### Crystals of space group I-4m2: effective hole mass and band gap

The table below lists the effective hole mass and band gap of 9 crystals of space group I-4m2, as calculated with PBEsol in SIESTA. The structures used here are those obtained from a previous relaxation with r2SCAN. Calculations such as these do not indicate whether all of the crystals can be made. Certain of them exist solely on paper.

| crystal | hole mass (mₑ) | band gap (eV) |
|---|---|---|
| Cd5TeSe2S2 | 0.192 | 0.509 |
| Mg5Te4S | 0.463 | 2.241 |
| LuNbSiGeO8 | 5.162 | 2.811 |
| CsAlF4 | 5.001 | 6.746 |
| NbAlSi2O8 | 1.742 | 3.007 |
| MgZn4O5 | 0.625 | 1.181 |
| Al5As3P2 | 0.295 | 1.318 |
| B3AsP2 | 0.265 | 1.030 |
| YNbSi2O8 | 2.404 | 2.584 |

The band gap and the effective hole mass rise together in most cases, though not in every pair of crystals. Mg5Te4S departs from this tendency. Its band gap is larger than that of MgZn4O5 (2.241 eV against 1.181 eV), yet its effective hole mass is smaller (0.463 mₑ against 0.625 mₑ). A mean band gap of 3.690 eV is found for the 3 crystals that contain aluminium, as against 1.726 eV for the rest of the table.